# Outward shift of the neighbours and maximum shift of a host atom in a set of point defects in crystals that contain indium

The table below lists the outward shift of the neighbours and maximum shift of a host atom of 9 point defects in crystals that contain indium, calculated with PBEsol in the unnamed plane-wave code.

| crystal | crystal structure | defect | mean outward shift of neighbours (Å) | max. shift of a host atom (Å) |
|---|---|---|---|---|
| Al2GaInN4 | Cm | Ga vacancy (site 2 of 2), cell of 31 atoms | 0.206 | 0.2 |
| ZnIn2O4 | spinel | In vacancy, cell of 27 atoms | 0.176 | 0.2 |
| Hf3InN4 | Pm-3m | In-on-Hf antisite, cell of 64 atoms | 0.025 | 0.1 |
| In6As5P | Cm | P-on-As antisite (site 4 of 5), cell of 36 atoms | -0.065 | 0.1 |
| AlGa2In2As5 | R3m | Ga-on-In antisite (site 1 of 2), cell of 40 atoms | -0.128 | 0.2 |
| Ga7InAs8 | Cm | Ga vacancy (site 7 of 7), cell of 31 atoms | -0.284 | 0.4 |
| Ga2InSbAs2 | Imm2 | Ga vacancy, −1% biaxial strain in the (001) plane, cell of 29 atoms | -0.335 | 0.7 |
| AlIn5As6 | Cm | In vacancy (site 2 of 5), cell of 35 atoms | -0.408 | 0.5 |
| In5Sb2AsP2 | R3m | Sb vacancy (site 1 of 2), cell of 29 atoms | -0.421 | 0.6 |

The maximum shift of a host atom and the outward shift of the neighbours show a broad tendency to run in opposite directions. Crystals with a larger maximum shift of a host atom mostly have a smaller outward shift of the neighbours. Against this tendency, the Ga vacancy in Al2GaInN4 has a larger maximum shift of a host atom than the P-on-As antisite in In6As5P (0.2 Å and 0.1 Å) but a larger outward shift of the neighbours (0.206 Å and -0.065 Å). For the rest of the table the mean maximum shift of a host atom is 0.2 Å, whereas for the 6 crystals that contain arsenic it is 0.4 Å.